# Table of maximum gap near the Fermi level and maximum atomic spin moment for point defects in crystals that contain selenium

The following table covers 10 point defects in crystals that contain selenium. Their maximum gap near the Fermi level and maximum atomic spin moment are not measured values but results of HSE06 calculations that I carried out with VASP. All structures had first been relaxed using r2SCAN+D3(BJ).

| crystal | crystal structure | defect | max. gap near the Fermi level (eV) | max. spin moment of an atom (μB) |
|---|---|---|---|---|
| MoSeS | P-6m2 | Cl-doped, cell of 24 atoms | 0.95 | 0.23 |
| ZrSnSe4 | P-3m1 | In-doped, cell of 24 atoms | 0.79 | 0.12 |
| WMo3Se2S6 | Pmm2 | Bi-doped, cell of 24 atoms | 0.62 | 0.22 |
| Sn3Se4S2 | P-3m1 | P-doped, cell of 36 atoms | 0.26 | 0.29 |
| ZrHf2Se3S3 | P3m1 | 12.5% Nb | 0.31 | 0.68 |
| W2Mo2TeSe7 | Cm | Bi-doped, cell of 48 atoms | 0.73 | 0.27 |
| Hf2SeS3 | P3m1 | Se vacancy, cell of 23 atoms | 1.29 | 0.00 |
| In2SeS | P-3m1 | In vacancy (next to 1 In and 3 Se), cell of 31 atoms | 0.40 | 0.21 |
| ScAlSe3 | P3m1 | Sn-doped, cell of 35 atoms | 1.14 | 0.18 |
| W2Se3S | P3m1 | Bi-doped, cell of 24 atoms | 0.30 | 0.26 |

Crystals with a larger maximum atomic spin moment mostly have a smaller maximum gap near the Fermi level. Compared with the In vacancy in In2SeS, Cl-doped MoSeS has a larger maximum atomic spin moment, 0.23 μB against 0.21 μB. Its maximum gap near the Fermi level, however, is larger: 0.95 eV for Cl-doped MoSeS and 0.40 eV for the In vacancy in In2SeS. Of the crystals in the table, the Se vacancy in Hf2SeS3 has the largest maximum gap near the Fermi level (1.29 eV) and P-doped Sn3Se4S2 the smallest (0.26 eV).